Calculated values of work function, density of states near the Fermi level and mean nearest-neighbour distance for 19 films that contain tin follow. Method: PBEsol. Program: VASP 6.6.1.

| crystal | crystal structure | film | work function (eV) | DOS within 0.2 eV of the Fermi level (states/eV per atom) | mean nearest-neighbour distance (Å) |
|---|---|---|---|---|---|
| Ag2Pd3Sn(010) | C2/m | 4.2 Å | 4.710 | 0.519 | 2.721 |
| FeRu2Sn(110) | Heusler | 4.3 Å | 4.663 | 1.431 | 2.508 |
| CdSnTe2(11-20) | R-3m | 6.5 Å | 4.571 | 0.337 | 2.908 |
| GeSn2Pb(11-20) | P3m1 | 6.7 Å | 4.565 | 0.550 | 2.752 |
| AgAu2Sn(11-20) | P-6m2 | 6.3 Å | 4.546 | 0.384 | 2.738 |
| CuAg2Sn(010) | P2_1/m | 9.1 Å | 4.532 | 0.259 | 2.715 |
| CoAg2Sn(100) | P4/nmm | 8.2 Å | 4.513 | 0.874 | 2.635 |
| PdSn4(110) | Ccce | 5.6 Å | 4.420 | 0.378 | 2.680 |
| Cu3AuSn4(10-10) | P-3m1 | 10.8 Å | 4.392 | 0.456 | 2.578 |
| IrSn4(001) | Ccce | 12.6 Å | 4.327 | 0.591 | 2.668 |
| AuSnBi(11-20) | P3m1 | 8.4 Å | 4.297 | 0.599 | 2.782 |
| AuSn4(110) | Ccce | 8.6 Å | 4.150 | 0.459 | 2.785 |
| Mg2AgSn2(001) | I4_1/amd | 5.2 Å | 4.030 | 0.584 | 2.803 |
| In6Sn(110) | C2/m | 9.7 Å | 3.942 | 0.417 | 3.133 |
| SnPb2Bi3(010) | – | 13 Å, Sn at the surface | 3.887 | 0.523 | 3.230 |
| Mg2Sn(001) | – | 7 Å, Mg at the surface | 3.884 | 0.526 | 3.075 |
| Sr2CdSnP2(100) | – | 9 Å, Cd at the surface | 3.692 | 0.441 | 2.593 |
| LiMgSn(110) | half-Heusler | 4.5 Å | 3.443 | 0.803 | 2.831 |
| Sc2Ni2Sn(100) | P4/mbm | 10.5 Å | 3.274 | 0.564 | 2.559 |

The mean nearest-neighbour distance and the work function show no clear relation in this table. Similar mean nearest-neighbour distance does not imply similar work function: Cu3AuSn4(10-10) and Sc2Ni2Sn(100) have 2.578 Å and 2.559 Å but 4.392 eV and 3.274 eV.